Computed lattice parameter a, density and formation energy for crystals of space group P4mm that contain tellurium

The following table holds lattice parameter a, density and formation energy of 10 crystals of space group P4mm that contain tellurium, as computed with PBEsol in VASP 6.6.1. We take the mean atomic mass from the formula, not from the calculations.

| crystal | a (Å) | mean atomic mass (u) | density (g/cm³) | formation energy (eV/atom) |
|---|---|---|---|---|
| Li2Cu2TeSe | 3.99 | 57.92 | 5.7 | -0.588 |
| Li2Ag2TeSe | 4.15 | 72.70 | 6.1 | -0.576 |
| Na2Cu2TeSe | 4.18 | 63.27 | 5.2 | -0.511 |
| ZnSn2Pb2Te5 | 4.33 | 135.52 | 7.6 | -0.122 |
| K2Cu2TeSe | 4.38 | 68.64 | 4.7 | -0.537 |
| MgSn2Pb2Te5 | 4.38 | 131.41 | 7.2 | -0.213 |
| Rb2Cu2TeSe | 4.45 | 84.10 | 5.3 | -0.510 |
| ZnSn2Pb3Te6 | 4.46 | 140.83 | 7.5 | -0.267 |
| MoTeO6 | 5.33 | 39.94 | 4.9 | -1.410 |
| Re2MoTeO12 | 5.39 | 49.25 | 5.6 | -1.476 |

Comparing the lattice parameter a with the density across the table reveals no clear pattern. For the 5 entries that contain selenium, the mean lattice parameter a comes to 4.23 Å. The other entries give 4.78 Å. Rb2Cu2TeSe matches ZnSn2Pb3Te6 closely in lattice parameter a (4.45 Å against 4.46 Å) but not in density, where it has 5.3 g/cm³ against 7.5 g/cm³.

The calculations say nothing about whether all these crystals can be made. Some exist only on paper.